## Values of electron affinity, ionisation energy and minimum direct gap in films with (10-10) faces

For 15 films with (10-10) faces, the table reports the electron affinity, ionisation energy and minimum direct gap as calculated with HSE06 in VASP. Before these calculations, a relaxation with PBE fixed the crystal structures.

```
crystal             crystal structure                    film  electron affinity (eV)  ionisation energy (eV)  minimum direct gap (eV)
Lu2Sc4Al3N9(10-10)                  –  8 Å, Lu at the surface                   2.691                    3.92                    1.268
Pb4SeS3(10-10)                   R-3m                   6.2 Å                   4.176                    5.00                    0.869
LaCuO2(10-10)                    R-3m                   6.7 Å                   3.798                    5.11                    1.313
PbSnS2(10-10)                    R-3m                   7.3 Å                   4.070                    5.40                    1.425
SiC(10-10)                     P6_3mc        10.7 Å, H-capped                   2.048                    5.61                    3.563
CuI(10-10)                   wurtzite                  14.9 Å                   2.877                    5.66                    2.783
InN(10-10)                   wurtzite                  12.4 Å                   4.871                    5.72                    0.849
Mg2TeS(10-10)                       –   7 Å, S at the surface                   3.700                    5.90                    2.203
Hg2SeS(10-10)                  P6_3mc                   3.8 Å                   4.598                    5.92                    1.318
MgTe(10-10)                         –  7 Å, Te at the surface                   3.926                    6.12                    2.595
AlP(10-10)                   wurtzite                   6.7 Å                   3.651                    6.24                    2.903
CdS(10-10)                     P6_3mc                   3.6 Å                   3.486                    6.37                    2.883
AlN(10-10)                   wurtzite                   5.4 Å                   2.773                    6.48                    3.807
Cd2SeS(10-10)                       –   8 Å, S at the surface                   4.138                    6.55                    2.417
LiI(10-10)                   wurtzite                  11.9 Å                   1.926                    7.30                    5.372
```

As a rule, the electron affinity is smaller where the minimum direct gap is larger, with some exceptions. Against the trend, the electron affinity of MgTe(10-10) is larger than that of Lu2Sc4Al3N9(10-10), 3.926 eV against 2.691 eV, although its minimum direct gap is larger, 2.595 eV against 1.268 eV.

Among the crystals that contain selenium, 3 in number, the electron affinity averages 4.304 eV. Among the rest it averages 3.318 eV. InN(10-10) shows the largest electron affinity in the table, at 4.871 eV, while LiI(10-10) shows the smallest electron affinity, at 1.926 eV.